Calculated electron affinity, band gap and ionisation energy for films that contain selenium

The table below lists the electron affinity, band gap and ionisation energy of 7 films that contain selenium, all calculated with PBE+D3(BJ) in GPAW. The structures were not relaxed with the same method. That step had been done with r2SCAN beforehand.

```
crystal	crystal structure	film	electron affinity (eV)	band gap (eV)	ionisation energy (eV)
TlCuSe2(110)	I-42d	8.3 Å	4.7	0.2	4.895
MgCdSe2(11-20)	R3m	6.5 Å	3.8	2.1	5.840
CdSe(10-10)	wurtzite	3.8 Å	3.6	1.9	5.527
Zn2CdSeS2(11-20)	P3m1	3.9 Å	3.6	2.4	5.996
MgSe(110)	zinc blende	12.6 Å	3.5	2.7	6.243
Na4SeS(101)	P4/mmm	11.5 Å	1.7	2.3	3.993
BeSe(110)	zinc blende	3.7 Å	1.4	4.8	6.161
```

The electron affinity is largest for TlCuSe2(110) (4.7 eV) and smallest for BeSe(110) (1.4 eV). As a rough guide, the crystals whose band gap is larger are mostly the ones whose electron affinity is smaller. The tendency does not hold for MgCdSe2(11-20) and CdSe(10-10). Although MgCdSe2(11-20) has a larger band gap (2.1 eV against 1.9 eV), its electron affinity (3.8 eV) is larger than that of CdSe(10-10) (3.6 eV).